### Crystals of space group R-3 that contain oxygen: net spin moment per atom and formation energy

The table below covers 8 crystals of space group R-3 that contain oxygen. The net spin moment per atom and formation energy in it were calculated with PBE, using GPAW 26.7.0.

```
crystal	net moment per atom (μB)	formation energy (eV/atom)
La2CrFeO6	0.8	-2.54
CrFeO3	0.4	-1.60
Sr2YRuO6	0.3	-2.44
Sr2LaRuO6	0.3	-2.35
Sr2ScRuO6	0.3	-2.47
FeCo3O8	0.2	-0.83
La2AlNiO6	0.1	-2.64
ZrMnO3	0.0	-2.52
```

The formation energy spans from -2.64 eV/atom for La2AlNiO6 up to -0.83 eV/atom for FeCo3O8. Net spin moment per atom and formation energy don't seem to be connected in any clear way for these crystals. The 3 crystals that contain iron have a mean formation energy of -1.66 eV/atom, and the rest have one of -2.48 eV/atom.